The following table holds calculated values. It gives the mean nearest-neighbour distance and density of states near the Fermi level for 8 crystals of four elements. The calculations used r2SCAN+D3(BJ) in VASP 6.6.1. The formula of each crystal gives its mean atomic mass. No calculation is involved in that value.

| crystal | structure | mean atomic mass (u) | mean nearest-neighbour distance (Å) | DOS within 0.2 eV of the Fermi level (states/eV per atom) |
|---|---|---|---|---|
| NbMoSe2S2 | P-6m2 | 68 | 2.50 | 0.53 |
| TaSnSe2S2 | Pm | 87 | 2.52 | 0.38 |
| GaSbTeSe2 | C2/m | 95 | 2.69 | 0.28 |
| TaWSe3S | P3m1 | 106 | 2.52 | 0.44 |
| VReTe3S | P3m1 | 109 | 2.58 | 0.99 |
| Hf3Te2Se2S2 | C2/m | 113 | 2.63 | 0.10 |
| PdPtTeS | R3m | 115 | 2.47 | 0.53 |
| HfWTe2Se2 | P-6m2 | 129 | 2.71 | 0.26 |

The mean nearest-neighbour distance ranges from 2.47 Å for PdPtTeS to 2.71 Å for HfWTe2Se2. As a rule, a larger mean nearest-neighbour distance goes with a lower density of states near the Fermi level in this table. VReTe3S and NbMoSe2S2 go against this tendency. The mean nearest-neighbour distance of VReTe3S is larger, at 2.58 Å against 2.50 Å. Yet its density of states near the Fermi level is higher, at 0.99 states/eV per atom against 0.53 states/eV per atom.